Elastic constant C11, minimum optical phonon frequency and shear modulus of crystals of space group I4/mmm that contain nitrogen

Here we list 18 crystals of space group I4/mmm that contain nitrogen together with their elastic constant C11, minimum optical phonon frequency and shear modulus. The values are results of PET-OMat-S calculations that we run in UPET.

```
crystal,C11 (GPa),min. optical phonon at Γ (cm⁻¹),shear modulus (GPa)
Y2GaN3,274.6,-245.14,97.5
ZrCr2N3,319.5,-68.43,95.3
ZrMo2CN2,368.2,56.83,102.0
Hf2Nb2CrN5,386.0,-142.84,101.9
Zr2Ta3N5,386.6,-153.16,79.1
Hf4CN2,411.1,123.45,121.6
Hf2Nb2VN5,417.3,-113.53,124.4
Cr4N3,423.8,-46.92,113.6
Hf2RuN3,437.3,63.07,115.8
Ti2NbN3,446.0,-119.75,134.2
TiNb2N3,446.1,96.49,109.7
Ti2Nb3N5,466.1,77.71,119.6
Ta3Nb4N7,471.7,43.72,105.7
Zr4CN3,486.5,157.78,147.5
TiNb2CN2,500.0,135.10,145.4
ZrHf3N4,515.0,99.02,134.7
Hf4CN3,530.0,116.53,156.7
Ti4CN3,534.9,206.06,176.4
```

The minimum optical phonon frequency ranges from -245.14 cm⁻¹ for Y2GaN3 to 206.06 cm⁻¹ for Ti4CN3. Most crystals that have a higher minimum optical phonon frequency also show a higher shear modulus.

The tendency does not hold for TiNb2N3 and Ti2NbN3. With 96.49 cm⁻¹ against -119.75 cm⁻¹, TiNb2N3 has the higher minimum optical phonon frequency, yet its shear modulus (109.7 GPa) is lower than that of Ti2NbN3 (134.2 GPa). On average, the minimum optical phonon frequency comes to 132.62 cm⁻¹ for the 6 crystals that contain carbon and to -42.48 cm⁻¹ for the rest. If a row shows a negative frequency, read it as an imaginary one. It means the structure does not hold in this form. Keep in mind that the calculations do not tell us which of these crystals can be made. Some of them exist only on paper.